Crystals that contain molybdenum: elastic constant C11, longitudinal speed of sound and Poisson's ratio

I calculated the elastic constant C11, longitudinal speed of sound and Poisson's ratio of 16 crystals that contain molybdenum with PBEsol in the unnamed plane-wave code, and the table below lists the results.

```
crystal,C11 (GPa),longitudinal speed of sound (km/s),Poisson's ratio
MoSi3C4 (P3m1),444,9.8,0.24
VMoN2 (P-6m2),685,9.3,0.23
TiMo3CN3 (P3m1),632,9.1,0.22
NbMo3CN3 (P3m1),638,8.9,0.22
ZrMo3CN3 (P3m1),584,8.6,0.23
NbMoN2 (P-6m2),617,8.4,0.26
MoSiC2 (R3m),389,8.1,0.31
TaMoN2 (P-6m2),639,7.2,0.27
Al4CuMo (I4/mmm),156,7.0,0.23
WMoN2 (P-6m2),662,7.0,0.30
Ti3Al2Mo (P-3m1),257,6.8,0.29
Ti3MoSi2 (P-3m1),253,6.6,0.36
NbMo (CsCl type),409,6.0,0.33
Ti3MoGe2 (P-3m1),234,5.6,0.38
Nb2Mo (I4/mmm),358,5.6,0.37
Ti3Cu2Mo (P-3m1),239,5.5,0.38
```

Where the longitudinal speed of sound is higher, the Poisson's ratio is usually lower. The rule is not strict. MoSi3C4 and NbMo3CN3 do not fit the trend: longitudinal speed of sound 9.8 km/s against 8.9 km/s, yet Poisson's ratio 0.24 against 0.22, so the Poisson's ratio of MoSi3C4 is higher. NbMoN2 and Al4CuMo likewise do not fit. I get a higher longitudinal speed of sound for NbMoN2 (8.4 km/s) than for Al4CuMo (7.0 km/s), and still the Poisson's ratio of NbMoN2 (0.26) is higher than that of Al4CuMo (0.23). Taking only the 7 crystals that contain nitrogen, I get a mean Poisson's ratio of 0.25. The others give 0.32. Going down the group in the series VMoN2 0.23, NbMoN2 0.26, TaMoN2 0.27, the Poisson's ratio rises at each step.

I should keep in mind that some of these crystals are only hypothetical. The calculations say nothing about whether they can be made.